## Density and volume per atom across crystals that contain arsenic, as calculated

Using PBEsol as implemented in VASP 6.6.1, we computed the density and volume per atom of 10 crystals that contain arsenic, and the table shows them side by side. The mean atomic mass column is read off the formula, not computed in the runs.

| crystal | structure | density (g/cm³) | mean atomic mass (u) | volume per atom (Å³) |
|---|---|---|---|---|
| SbAsTe2S | Pm | 5.8 | 96.8 | 27.50 |
| GaIn4SbAs4 | I-4m2 | 5.6 | 95.0 | 28.29 |
| AlGaIn2As2N2 | Pc | 5.6 | 63.0 | 18.79 |
| Ga5InAs5P | P3m1 | 5.2 | 72.4 | 23.16 |
| Ga2In3As3P2 | Imm2 | 5.2 | 77.1 | 24.75 |
| KSn2As2 | R-3m | 5.1 | 85.3 | 27.87 |
| AlSb2As3 | I-4m2 | 4.9 | 82.5 | 27.97 |
| Cd4Si3GeAs4P4 | P1 | 4.7 | 64.4 | 22.61 |
| MgSiAs2 | I-42d | 3.6 | 50.6 | 23.38 |
| Al3As2P | Cm | 3.3 | 43.6 | 22.06 |

At the top stands SbAsTe2S, whose density of 5.8 g/cm³ is the highest in the table. At the other end lies Al3As2P, at 3.3 g/cm³. Crystals with a higher mean atomic mass tend to have a higher density as well. One pair that goes against it is AlSb2As3 and AlGaIn2As2N2. Although AlSb2As3 has the higher mean atomic mass, 82.5 u compared with 63.0 u, its density of 4.9 g/cm³ is lower than the 5.6 g/cm³ of AlGaIn2As2N2. Although its atoms are heavier, AlSb2As3 is less dense than AlGaIn2As2N2. Its volume per atom of 27.97 Å³, against 18.79 Å³ for AlGaIn2As2N2, accounts for this fully, since density is mean atomic mass over volume per atom. Averaged over the 4 crystals that contain indium, the density comes to 5.4 g/cm³. For the others it is 4.6 g/cm³.